# Volume per atom, shear modulus, minimum optical phonon frequency and bulk modulus for crystals of three elements

The volume per atom, shear modulus, minimum optical phonon frequency and bulk modulus given below for 18 crystals of three elements were obtained from PET-OMat-S calculations performed with UPET.

```
crystal	volume per atom (Å³)	shear modulus (GPa)	min. optical phonon at Γ (cm⁻¹)	bulk modulus (GPa)
CaPbTe2 (R-3m)	34.37	21	52.5	36.90
Ga4In3P7 (R3m)	23.23	38	34.8	66.02
Al2AsP (Pm)	22.16	43	68.8	73.88
Al6AsP5 (P3m1)	21.30	45	55.6	78.79
AlGaAu (half-Heusler)	19.03	14	144.9	83.97
LuZrPt4 (F-43m)	18.04	68	-57.1	184.61
Hf3WSi8 (Amm2)	15.85	69	71.3	131.87
TiNb4Ru5 (P4/mmm)	15.79	61	-37.5	221.71
HfTaSi4 (F222)	15.42	106	121.8	159.96
TiNiGe (half-Heusler)	15.12	78	235.1	145.02
Ti3Al3Ru2 (Pmm2)	15.08	53	53.6	143.36
PdIrSi (P-62m)	14.45	49	52.0	211.14
CoIr2Ru2 (R3m)	13.60	177	76.3	277.22
Ta2PtO6 (P4_2/mnm)	12.51	64	54.8	183.25
Ta2NbN3 (Pmc2_1)	11.65	173	107.5	299.76
Nb4CN3 (Pm-3m)	11.15	113	-241.1	275.22
W5Mo2N7 (P-6m2)	10.32	133	36.8	354.56
B3P2N (Imm2)	9.66	183	303.1	191.20
```

The values of shear modulus span the interval between 14 GPa, for AlGaAu, and 183 GPa, for B3P2N. On the whole, the volume per atom tends to be smaller where the shear modulus is higher.

Hf3WSi8 and PdIrSi depart from this trend: Hf3WSi8 has the higher shear modulus (69 GPa against 49 GPa), yet its volume per atom is larger (15.85 Å³ against 14.45 Å³). The mean shear modulus is 150 GPa for the 4 crystals that contain nitrogen and 63 GPa for those that do not. Any negative phonon frequency in the table should be read as an imaginary one, indicating that the structure is not stable as given.